**Calculated densities for crystals that contain phosphorus**

This brief covers 14 crystals that contain phosphorus. Their densities were calculated with PET-OMat-S+D3(BJ), run in UPET. Mean atomic masses are given for reference and follow from the formulae.

```
crystal        structure  mean atomic mass (u)  density (g/cm³)
AlB5P3N3            Amm2                 18.00             2.38
Al2GaP3               Cc                 36.10             2.96
NiPS3               C2/m                 37.17             3.47
MgCdGe2P4            I-4                 50.73             3.84
Zn6P3BrCl2          P31m                 53.00             3.89
LaPS4                I-4                 49.69             3.99
Al3InSb2P2            Cm                 62.65             4.06
MgPSe3               R-3                 58.44             4.19
Ga5As2P3             R3m                 59.14             4.62
Al3In3Sb2As3P       P31m                 77.06             4.73
GePbP2              P3m1                 85.44             5.29
As3PSe6               Pm                 72.96             5.35
In4SbAs2P           Pmm2                 95.23             5.40
Ca3Ag3As2P           P-6                 69.41             5.71
```

The mean atomic mass and the density broadly move together: crystals with a higher mean atomic mass generally have a higher density. For GePbP2 and Ca3Ag3As2P the order is different: GePbP2 has the higher mean atomic mass (85.44 u versus 69.41 u), while its density (5.29 g/cm³) is lower than that of Ca3Ag3As2P (5.71 g/cm³). Volume per atom explains it: 26.84 Å³ for GePbP2 against 20.19 Å³ for Ca3Ag3As2P. As density is mean atomic mass divided by that volume, this outweighs the heavier atoms of GePbP2.